Listed below are 11 crystals of the CsCl type together with their Fermi velocity, maximum zone-centre phonon frequency without LO shift and density of states near the Fermi level, as calculated with optB86b-vdW in VASP.

```
crystal  mean Fermi velocity (×10⁵ m/s)  max. phonon at Γ, no LO shift (cm⁻¹)  DOS within 0.2 eV of the Fermi level (states/eV per atom)
FeNi                              2.382                                   207                                                        1.6
FePd                              2.748                                   176                                                        1.5
YMg                               2.925                                   227                                                        1.2
FeCo                              3.167                                   240                                                        0.8
AlRu                              5.532                                   316                                                        0.8
YCu                               5.794                                   145                                                        0.6
LiPt                             10.009                                   441                                                        0.4
LiPd                              7.483                                   384                                                        0.3
LiAg                              9.237                                   328                                                        0.3
MgAg                             12.715                                   205                                                        0.3
ZnAu                             15.318                                   137                                                        0.2
```

In this set, no crystal exceeds LiPt in maximum zone-centre phonon frequency without LO shift (441 cm⁻¹), and none falls below ZnAu (137 cm⁻¹). In this table, the density of states near the Fermi level and the maximum zone-centre phonon frequency without LO shift show no clear relation to each other. The 3 crystals that contain lithium have a mean maximum zone-centre phonon frequency without LO shift of 384 cm⁻¹, the others one of 207 cm⁻¹.